## Maximum zone-centre phonon frequency without LO shift, Poisson's ratio and transverse speed of sound across crystals of three elements

The maximum zone-centre phonon frequency without LO shift, Poisson's ratio and transverse speed of sound below are computed values. We got them with PBEsol in SIESTA, for 12 crystals of three elements.

| crystal | structure | max. phonon at Γ, no LO shift (cm⁻¹) | Poisson's ratio | transverse speed of sound (km/s) |
|---|---|---|---|---|
| Zr2CoCu | Pm | 237.0 | 0.41 | 1.9 |
| YPt3B | R-3m | 500.8 | 0.40 | 1.7 |
| LiLuF4 | P2/c | 478.1 | 0.36 | 2.1 |
| TiCoCu2 | Pmmm | 301.2 | 0.36 | 2.6 |
| Na3SbSe4 | I-43m | 243.3 | 0.33 | 1.5 |
| ZrPtSi | half-Heusler | 274.5 | 0.33 | 2.7 |
| KNaI2 | R-3m | 160.2 | 0.29 | 1.5 |
| Al2BiAs | P-4m2 | 340.1 | 0.27 | 2.4 |
| HfNbN2 | P-6m2 | 652.2 | 0.26 | 3.9 |
| AlPSe4 | I-4 | 418.2 | 0.24 | 1.9 |
| Ge3Se2S | Immm | 190.1 | 0.21 | 3.1 |
| Ge2SeS | R-3m | 202.2 | 0.20 | 3.1 |

The Poisson's ratio doesn't tell you much about the maximum zone-centre phonon frequency without LO shift here. They aren't related in any clear way. The maximum zone-centre phonon frequency without LO shift runs from 160.2 cm⁻¹ for KNaI2 up to 652.2 cm⁻¹ for HfNbN2.